Results: lattice parameter c, mean nearest-neighbour distance, density of states near the Fermi level and lattice parameter b for crystals of space group Imma that contain copper

I used GPAW with PBE to calculate the lattice parameter c, mean nearest-neighbour distance, density of states near the Fermi level and lattice parameter b of the 7 crystals of space group Imma that contain copper in this table.

| crystal | c (Å) | mean nearest-neighbour distance (Å) | DOS within 0.2 eV of the Fermi level (states/eV per atom) | b (Å) |
|---|---|---|---|---|
| ZnCuAu | 7.0698 | 2.6170 | 0.3 | 5.7227 |
| LiCuPt | 7.1040 | 2.6359 | 0.4 | 5.3219 |
| LiCuAu | 7.2893 | 2.6801 | 0.3 | 5.5444 |
| YCoCu | 7.4032 | 2.7020 | 0.9 | 5.1132 |
| YNiCu | 7.2891 | 2.7228 | 0.7 | 5.2464 |
| InCuAu | 7.2349 | 2.7604 | 0.4 | 5.6310 |
| LaMnCu | 7.7200 | 2.8800 | 1.3 | 5.4805 |

ZnCuAu has the largest lattice parameter b in the table, 5.7227 Å, and YCoCu has the smallest lattice parameter b, 5.1132 Å. On the whole, the lattice parameter b is smaller where the density of states near the Fermi level is higher. I note LaMnCu against YNiCu as an exception: the density of states near the Fermi level is 1.3 states/eV per atom vs. 0.7 states/eV per atom, so the density of states near the Fermi level of LaMnCu is higher, while its lattice parameter b, 5.4805 Å, is larger than the 5.2464 Å I get for YNiCu. Averaged over the 3 crystals that contain gold, the lattice parameter b is 5.6327 Å. For the rest it is 5.2905 Å.